Calculated band gap and ionisation energy for films that contain gallium

The table lists band gap and ionisation energy for 11 films that contain gallium. All values were calculated at the PBE+D3(BJ) level with CP2K. Structure relaxation was carried out with PBE prior to the calculations reported here.

| crystal | crystal structure | film | band gap (eV) | ionisation energy (eV) |
|---|---|---|---|---|
| CsGaS2(001) | C2/c | 5.5 Å | 2.768 | 4.95 |
| AgGaS2(110) | I-42d | 8.2 Å | 1.610 | 6.00 |
| GaN(110) | zinc blende | 9.7 Å | 1.432 | 5.71 |
| GaInSb2(11-20) | R3m | 4.5 Å | 1.026 | 4.88 |
| AlGaPN(11-20) | R3m | 7.1 Å | 0.983 | 5.40 |
| GaInN2(100) | Pmn2_1 | 6.8 Å | 0.894 | 5.55 |
| Al2Ga2C3(11-20) | R-3m | 8.4 Å | 0.851 | 4.78 |
| GaAs(110) | zinc blende | 22.4 Å | 0.549 | 4.73 |
| Ga2AsN(11-20) | P3m1 | 5.4 Å | 0.497 | 5.07 |
| Ga2InSb3(010) | Imm2 | 20.2 Å | 0.250 | 4.44 |
| GaInSbAs(11-20) | R3m | 6.6 Å | 0.228 | 4.71 |

Ionisation energy ranges from 4.44 eV for Ga2InSb3(010) to 6.00 eV for AgGaS2(110). In most cases, the larger the band gap, the higher the ionisation energy. The tendency does not hold for CsGaS2(001) compared with GaInN2(100). Although CsGaS2(001) has the larger band gap (2.768 eV, against 0.894 eV for GaInN2(100)), its ionisation energy of 4.95 eV is lower than the 5.55 eV of GaInN2(100). Crystals that contain antimony (3 entries) have a mean ionisation energy of 4.68 eV, the others one of 5.27 eV.